### Computed band gap, electron affinity and ionisation energy of films that contain silicon

The table lists band gap, electron affinity and ionisation energy for 7 films that contain silicon. I calculated every value with TPSS, running VASP. All structures had been relaxed beforehand with PBEsol.

| crystal | crystal structure | film | band gap (eV) | electron affinity (eV) | ionisation energy (eV) |
|---|---|---|---|---|---|
| SiO2(0001) | P3_221 | 5.5 Å | 3.7 | 4.55 | 8.3 |
| TiSiN2O(010) | Cc | 5.8 Å | 2.0 | 3.17 | 5.2 |
| SnSiO4(010) | Cmmm | 16.1 Å | 1.6 | 5.51 | 7.1 |
| Si3H(0001) | – | 10 Å, H-capped, H at the surface | 0.9 | 3.74 | 4.7 |
| Si3Cl(0001) | – | 10 Å, H-capped, Cl at the surface | 0.8 | 4.76 | 5.6 |
| Si3Br(0001) | – | 10 Å, H-capped, Br at the surface | 0.7 | 4.43 | 5.2 |
| SiSn(0001) | P6_3/mmc | 13.8 Å, H-capped | 0.5 | 4.07 | 4.6 |

SiO2(0001) has the highest ionisation energy in the table, at 8.3 eV, and SiSn(0001) the lowest, at 4.6 eV. There is a tendency for a larger electron affinity to come with a higher ionisation energy. SiSn(0001) and TiSiN2O(010) go the other way. The electron affinity is 4.07 eV for SiSn(0001) and 3.17 eV for TiSiN2O(010), so larger for SiSn(0001), but the ionisation energy of SiSn(0001) is lower, 4.6 eV against 5.2 eV. Averaged over the 3 crystals that contain oxygen, the ionisation energy comes to 6.9 eV. For the rest it is 5.0 eV.